**Crystals of two elements, volume per atom and Poisson's ratio**

This page lists the volume per atom and Poisson's ratio of 10 crystals of two elements. I calculated all values with SevenNet-l3i5 in SevenNet.

| crystal | volume per atom (Å³) | Poisson's ratio |
|---|---|---|
| ZnTe (P6_422) | 26.6 | 0.325 |
| TiO2 (Fd-3m) | 24.8 | 0.407 |
| TiAg3 (P6_3/mmc) | 17.7 | 0.387 |
| ThN (rock salt) | 17.3 | 0.349 |
| Nb3Si (Pm-3n) | 16.9 | 0.308 |
| HfC (zinc blende) | 16.0 | 0.378 |
| NbIr3 (Cu3Au type) | 15.2 | 0.345 |
| OsSi (P2_13) | 13.8 | 0.313 |
| Fe2Re (P6_3/mmc) | 11.8 | 0.293 |
| AlN (zinc blende) | 10.7 | 0.269 |

- Poisson's ratio ranges from 0.269 for AlN up to 0.407 for TiO2.
- I see a general tendency for a larger volume per atom to go with a higher Poisson's ratio.
- ZnTe does not fit the trend. Compared with HfC, its volume per atom is larger (26.6 Å³ against 16.0 Å³), while its Poisson's ratio is lower (0.325 against 0.378).
- Nb3Si and NbIr3 likewise do not fit. Of the two, Nb3Si has the larger volume per atom, 16.9 Å³ as opposed to 15.2 Å³, yet I get a Poisson's ratio of 0.308 for Nb3Si, which is lower than the 0.345 of NbIr3.